## Band gaps for crystals of space group P3m1 that contain selenium

The table lists the band gaps of 7 crystals of space group P3m1 that contain selenium, calculated with PBEsol in GPAW 26.7.0 with local orbitals. Mean atomic masses come directly from the formulas, not from the calculations.

| crystal | band gap (eV) | mean atomic mass (u) |
|---|---|---|
| ZnPbTeSe | 0.43 | 119.8 |
| MgHgTeSe | 0.00 | 107.9 |
| MgCd2Te2Se | 0.80 | 97.2 |
| GaAgTeSe | 0.00 | 96.0 |
| MgZnTeSe | 1.54 | 74.1 |
| BeCdSeS | 0.95 | 58.1 |
| Zn3SeS2 | 1.52 | 56.5 |

Crystals with a higher mean atomic mass mostly have a smaller band gap. The tendency does not hold for ZnPbTeSe and GaAgTeSe. With a mean atomic mass of 119.8 u against 96.0 u, ZnPbTeSe still has a band gap of 0.43 eV, which is larger than the 0.00 eV of GaAgTeSe. Among the 3 crystals that contain zinc, the band gap averages 1.16 eV. The other crystals average 0.44 eV.